Below are the band gaps of 12 crystals that contain tellurium. The calculations used BLYP as implemented in Quantum ESPRESSO. All structures had been relaxed beforehand with PBEsol. The mean atomic mass was obtained from the formula and is not an output of the runs.

```
crystal    structure  mean atomic mass (u)  band gap (eV)
MgBe3Te4       P-43m                  70.2           2.27
LiTeH         Pmc2_1                  45.2           1.86
Mg4TeSeS2       P3m1                  46.0           1.57
MgCdTe2        P-4m2                  98.0           1.53
ZnTe        wurtzite                  96.5           1.22
MgCd3Te4       P-43m                 109.0           1.12
Rb2PtTe2        Immm                 124.2           0.95
Hg4TeSeS2       P3m1                 134.1           0.00
Hg2TeS           R3m                 140.2           0.00
HfTeHF          Pmmm                  81.5           0.00
CdHg3Te4       P-4m2                 153.1           0.00
ZrTeO          P-4m2                  78.3           0.00
```

The 3 crystals that contain mercury have a mean band gap of 0.00 eV, the others a mean of 1.17 eV. Crystals with a higher mean atomic mass mostly have a smaller band gap. MgCd3Te4 and ZrTeO go against this tendency. MgCd3Te4 has the higher mean atomic mass (109.0 u against 78.3 u), yet its band gap is larger: 1.12 eV against 0.00 eV.

BLYP usually gives band gaps that are smaller than the measured ones.